The table lists the surface energy and mean nearest-neighbour distance of 9 films with (110) faces, calculated at the PET-MAD-S 1.6 level with UPET.

```
crystal       crystal structure    film  surface energy (J/m²)  mean nearest-neighbour distance (Å)
TiTaSi4(110)               F222   4.1 Å                  2.070                                2.470
TiAl(110)                P4/mmm  16.0 Å                  1.891                                2.792
GaP(110)            zinc blende   9.6 Å                  0.875                                2.338
AlInP2(110)               I-42d   8.0 Å                  0.847                                2.387
GaAs(110)           zinc blende   6.1 Å                  0.724                                2.439
CaTe(110)             rock salt  15.6 Å                  0.703                                3.130
InP(110)            zinc blende   4.2 Å                  0.597                                2.488
CdTe(110)           zinc blende   9.2 Å                  0.280                                2.788
CuBS2(110)                I-42d   3.5 Å                  0.266                                1.916
```

Among the crystals considered, CaTe(110) has the largest mean nearest-neighbour distance (3.130 Å), while CuBS2(110) has the smallest (1.916 Å). The surface energy and the mean nearest-neighbour distance do not appear to be correlated in any systematic way for these crystals.